**Exercise: band gap and reflectance at 589 nm for crystals that contain oxygen**

This exercise uses 6 crystals that contain oxygen. Their band gap and reflectance at 589 nm come from calculations with PBEsol in Elk. The crystal structures were relaxed beforehand with r2SCAN.

| crystal | structure | band gap (eV) | reflectance at 589 nm (%) |
|---|---|---|---|
| La2ScAlO6 | R-3 | 4.3 | 16.1 |
| PbTiO3 | cubic perovskite | 1.6 | 29.9 |
| PbO2 | rutile | 0.0 | 20.8 |
| La2AlInO6 | R-3 | 4.1 | 15.5 |
| Ca3SnO | Pm-3m | 0.0 | 42.2 |
| Ca6SiSnO2 | P4/mmm | 0.0 | 41.6 |

Sort the crystals by band gap. The reflectance at 589 nm then mostly falls. So a larger band gap tends to mean a lower reflectance at 589 nm. The trend has exceptions. One is La2ScAlO6. Its band gap is 4.3 eV, above the 4.1 eV of La2AlInO6. But its reflectance at 589 nm, 16.1 %, is higher than the 15.5 % of La2AlInO6.